# The band gaps of crystals that contain oxygen

None of the numbers below were measured. The band gaps of these 11 crystals that contain oxygen were calculated with r2SCAN in GPAW. These calculations start from structures that had already been relaxed with another method, PBE. The mean atomic mass is not a calculated result. It follows directly from each crystal's formula.

| crystal | mean atomic mass (u) | band gap (eV) |
|---|---|---|
| CaZr2PbO6 (P4/mmm) | 52.6 | 3.25 |
| LuYO3 (P3m1) | 62.4 | 4.74 |
| GeO2 (Pbcn) | 34.9 | 2.02 |
| PbSb2O6 (P-31m) | 60.7 | 2.43 |
| Zr2SnPbO6 (P4/mmm) | 60.4 | 2.41 |
| SiO2 (P4_12_12) | 20.0 | 6.19 |
| BaSrTi2O6 (I4mm) | 41.7 | 2.23 |
| Na2NbSbO6 (Fm-3m) | 35.7 | 3.11 |
| ZrWO5 (I4mm) | 50.7 | 1.80 |
| Sr2HfTiO6 (I4/m) | 49.8 | 3.09 |
| ZrGeO4 (Cmmm) | 38.0 | 1.80 |

Knowing the band gap of a crystal here tells you little about its mean atomic mass.